The following table gathers 9 crystals that contain sodium, together with their mean nearest-neighbour distance and static permittivity as calculated at the r2SCAN+D3(BJ)-ATM level in the unnamed code. Only the mean atomic mass stands apart here, as it is obtained from the formula and not from the calculations.

| crystal | mean nearest-neighbour distance (Å) | mean atomic mass (u) | static relative permittivity |
|---|---|---|---|
| NaF (rock salt) | 2.2861 | 21.0 | 4.55 |
| NaCl (rock salt) | 2.7840 | 29.2 | 5.27 |
| NaBr (rock salt) | 2.9511 | 51.4 | 5.78 |
| NaI (rock salt) | 3.2022 | 74.9 | 6.55 |
| NaLuSeS (I4_1md) | 2.7092 | 77.2 | 17.04 |
| NaLi3H4 (Pm-3m) | 2.1158 | 6.0 | 19.89 |
| NaNbO3 (R3m) | 2.0115 | 32.8 | 60.39 |
| KNaNb2O6 (R3m) | 2.0403 | 34.4 | 60.53 |
| NaLiH2 (P4/mmm) | 2.2145 | 8.0 | 69.88 |

The static permittivity is highest for NaLiH2, at 69.88, and lowest for NaF, at 4.55. On the whole, the static permittivity falls as the mean nearest-neighbour distance rises: where the mean nearest-neighbour distance is larger, the static permittivity is usually lower.

Contrary to this tendency, NaI has a larger mean nearest-neighbour distance than NaF (3.2022 Å against 2.2861 Å), while its static permittivity is higher (6.55 against 4.55). Consider the series NaF 4.55, NaCl 5.27, NaBr 5.78, NaI 6.55, in which a single element is replaced by the next one down its group. The static permittivity grows at each step.